Calculated band gaps of crystals that contain oxygen

The table below lists the band gaps of 15 crystals that contain oxygen, calculated with PW91 in PySCF. The crystal structures were relaxed with PBE before these calculations. From the formula alone follows the mean atomic mass, so this column is not a calculated result.

| crystal | structure | band gap (eV) | mean atomic mass (u) |
|---|---|---|---|
| CeO2 | fluorite | 1.885 | 57.4 |
| HfSn3O8 | C2/m | 1.565 | 55.2 |
| SrTiO3 | P4mm | 1.794 | 36.7 |
| Sr2FePtO6 | P4/mmm | 0.000 | 52.2 |
| KNbO3 | Amm2 | 2.120 | 36.0 |
| HfSiO4 | I4_1/amd | 5.201 | 45.1 |
| LaCuSO | P-6m2 | 0.227 | 62.6 |
| SrHfO3 | cubic perovskite | 3.738 | 62.8 |
| HfO2 | P4_2/nmc | 4.681 | 70.2 |
| LaLuAl2O6 | P4/mmm | 3.092 | 46.4 |
| GeSn3O8 | C2/m | 0.482 | 46.4 |
| SiO2 | rutile | 4.986 | 20.0 |
| TiGeO3 | P4mm | 1.736 | 33.7 |
| Ca2TiSnO6 | P4/mmm | 1.760 | 34.3 |
| La6LuYO12 | R-3 | 3.908 | 64.5 |

The mean atomic mass and the band gap show no clear relation in this table. For band gap, the extremes are HfSiO4 with 5.201 eV and Sr2FePtO6 with 0.000 eV. Taking only the 4 crystals that contain hafnium, the mean band gap comes to 3.796 eV. The remaining crystals give 1.999 eV. LaCuSO and SrHfO3 have nearly the same mean atomic mass (62.6 u and 62.8 u) but clearly different values of band gap (0.227 eV and 3.738 eV). Not all of these crystals need to be makeable, and calculations of this kind do not settle the question. Some exist only on paper.